# Computed change in volume per atom and distance to the site's neighbours for point defects in crystals that contain nickel

Using LAMMPS 22 Jul 2025 at the EAM level, I obtained the change in volume per atom and distance to the site's neighbours of 6 point defects in crystals that contain nickel, as listed below.

```
crystal,crystal structure,defect,change in volume (%),mean distance to neighbours (Å)
NiCu9,P-6m2,11.1% Ag,5.350,2.69
NiPd,P-3m1,8.33% Cu,-1.043,2.67
Fe7Co4Ni3,P4/mmm,14.3% Cu,0.571,2.66
Fe3CoNiPd,Amm2,16.7% Pt,-0.728,2.57
FeCoNi,I4mm,"Al-doped, cell of 27 atoms",1.211,2.56
Fe2CoNi,Pmmm,25% Pt,0.471,2.55
```

The change in volume per atom ranges from −1.043 % for NiPd with 8.33% Cu up to 5.350 % for NiCu9 with 11.1% Ag. In this table I find no clear relation between the change in volume per atom and the distance to the site's neighbours.